# The formation energy, density, band gap and mean nearest-neighbour distance of crystals of 5 elements

Calculations with PBEsol, run in VASP, supply the formation energy, density, band gap and mean nearest-neighbour distance of the 8 crystals of 5 elements in the table.

```
crystal                 formation energy (eV/atom)  density (g/cm³)  band gap (eV)  mean nearest-neighbour distance (Å)
BaNaCa5LiN2 (Amm2)                         -0.4465            2.185           0.00                                2.661
BaSrPt2AsP (P3m1)                          -1.0109            8.491           0.00                                2.713
AlGa7SbAs5P2 (Pm)                          -0.3019            4.901           0.23                                2.421
Ti3Co2PtSi2Ge (Amm2)                       -0.8426            7.994           0.00                                2.397
KLaSnBiO6 (F-43m)                          -1.8523            6.831           0.00                                2.230
Ni2PdPtRu2Si3 (Amm2)                       -0.5886           10.278           0.00                                2.308
NaLiLa2Ti4O12 (I4/mmm)                     -3.1487            4.987           1.96                                2.073
ZrSiGeSnO8 (Pmmm)                          -2.2850            5.660           1.25                                1.913
```

On the whole, the formation energy grows with the mean nearest-neighbour distance: where the mean nearest-neighbour distance is larger, the formation energy is mostly higher too. BaSrPt2AsP and AlGa7SbAs5P2 run against this trend: BaSrPt2AsP has the larger mean nearest-neighbour distance (2.713 Å against 2.421 Å), yet its formation energy is lower, -1.0109 eV/atom against -0.3019 eV/atom. PBEsol usually gives band gaps that are smaller than the measured values. Some of these crystals exist only on paper, and calculations of this kind do not show whether all of them can be made.